**Calculated formation energy, maximum zone-centre phonon frequency without LO shift and volume per atom for a set of crystals of space group P4/mmm**

This table gives calculated values of the formation energy, maximum zone-centre phonon frequency without LO shift and volume per atom for 9 crystals of space group P4/mmm. The calculations used MACE-MPA-0 and were carried out in MACE.

```
crystal     formation energy (eV/atom)  max. phonon at Γ, no LO shift (cm⁻¹)  volume per atom (Å³)
Ca2NbSbO6                        -2.36                                 569.1                14.099
K3Ta2NbSe9                       -0.79                                 188.3                26.923
NbCrN2                           -0.65                                 444.9                10.028
Fe2PtRu                           0.06                                 199.1                13.798
K2HgSnCl6                        -1.35                                 207.6                32.239
LuGa2BiO6                        -1.99                                 751.8                11.472
Ti2SnPb3O9                       -2.12                                 742.7                13.034
ZnPb3Te2S2                       -0.32                                 153.3                29.633
CoCu9Pt2                         -0.04                                 225.1                12.596
```

Crystals with a higher maximum zone-centre phonon frequency without LO shift generally have a smaller volume per atom, although the relation is not strict. A counterexample is provided by Ca2NbSbO6 and CoCu9Pt2. With a maximum zone-centre phonon frequency without LO shift of 569.1 cm⁻¹, Ca2NbSbO6 exceeds the 225.1 cm⁻¹ of CoCu9Pt2 in this respect, yet its volume per atom is larger: 14.099 Å³, as opposed to 12.596 Å³ for CoCu9Pt2. The volume per atom ranges from 10.028 Å³ for NbCrN2 to 32.239 Å³ for K2HgSnCl6.